Each row gives ionisation energy and electron affinity for one of 10 sheets that contain indium. The numbers were calculated with r2SCAN, using VASP. Structure relaxation was done separately, with PBE.

```
crystal       ionisation energy (eV)  electron affinity (eV)
InGeBiSe4                        5.9                    4.97
InBiTe2Se                        5.6                    4.95
InBiSe3                          6.0                    5.14
LiInCl4                          8.4                    4.39
In2TeS                           5.5                    3.64
In2SeS                           5.8                    3.69
InI                              5.1                    2.61
Ga3In3Te2Se4                     5.9                    4.18
In2TlI3                          5.1                    2.50
In3Se2S                          6.3                    4.45
```

The largest electron affinity in the table belongs to InBiSe3, at 5.14 eV. The smallest belongs to In2TlI3, at 2.50 eV. The electron affinity tends to follow the ionisation energy. Higher values of one mostly come with higher values of the other. An example against the trend: LiInCl4 has an ionisation energy of 8.4 eV, InGeBiSe4 one of 5.9 eV. The electron affinity of LiInCl4 is 4.39 eV, which is smaller than 4.97 eV for InGeBiSe4.